## Films that contain germanium: calculated work function and density of states near the Fermi level

We calculate the work function and density of states near the Fermi level of 8 films that contain germanium with revPBE in GPAW, and the table below gives the results. We relax the crystal structures with PBE before these calculations.

```
crystal	crystal structure	film	work function (eV)	DOS within 0.2 eV of the Fermi level (states/eV per atom)
WSiGe(100)	I4mm	6.6 Å	4.73	0.8
Ni4Si3Ge(100)	–	10 Å, Ge at the surface	4.55	0.4
NbIrGe(010)	Pnma	3.9 Å	4.48	0.9
Si3GeSn2C4(11-20)	P3m1	5.2 Å	4.47	0.3
WGe2(001)	I4/mmm	12.4 Å	4.36	0.7
LaRhGe3(100)	I4mm	8.9 Å	3.91	0.5
TiMoGe2(010)	P-6m2	9.1 Å	3.84	0.9
TiGe2(001)	Fddd	4.4 Å	3.72	0.6
```

We find nearly the same work function for NbIrGe(010) and Si3GeSn2C4(11-20), 4.48 eV and 4.47 eV, while their values of density of states near the Fermi level, 0.9 states/eV per atom and 0.3 states/eV per atom, differ clearly. The density of states near the Fermi level does not follow the work function in any clear way in this set. Averaged over the 3 crystals that contain silicon, the density of states near the Fermi level is 0.5 states/eV per atom, against 0.7 states/eV per atom for the remaining crystals.